Band gap, ionisation energy and electron affinity of films that contain antimony: calculated values

Calculations with rev-vdW-DF2 in CP2K were made for 6 films that contain antimony, and the band gap, ionisation energy and electron affinity obtained from them are listed below. The calculations started from structures that had already been relaxed with PBE.

| crystal | crystal structure | film | band gap (eV) | ionisation energy (eV) | electron affinity (eV) |
|---|---|---|---|---|---|
| KSbSe2(001) | P2/c | 18.8 Å | 1.1 | 4.96 | 3.87 |
| Al2Ga2Sb3As(11-20) | R3m | 10.8 Å | 0.6 | 4.78 | 4.15 |
| Al2GaSbAs2(11-20) | P3m1 | 6.3 Å | 0.3 | 5.24 | 4.99 |
| GaSb(110) | zinc blende | 17.6 Å | 0.3 | 4.56 | 4.25 |
| Al2In3Sb3As2(100) | Imm2 | 4.4 Å | 1.0 | 4.92 | 3.94 |
| LiSbSe2(010) | P2_1/m | 14.4 Å | 0.4 | 5.18 | 4.81 |

Crystals that contain gallium, of which there were 3, had a mean band gap of 0.4 eV, compared with 0.8 eV for all others. Where the electron affinity was larger, the band gap was mostly smaller. An exception was found in LiSbSe2(010) and GaSb(110). Although the electron affinity was larger for LiSbSe2(010) (4.81 eV) than for GaSb(110) (4.25 eV), the band gap of LiSbSe2(010) was larger: 0.4 eV against 0.3 eV.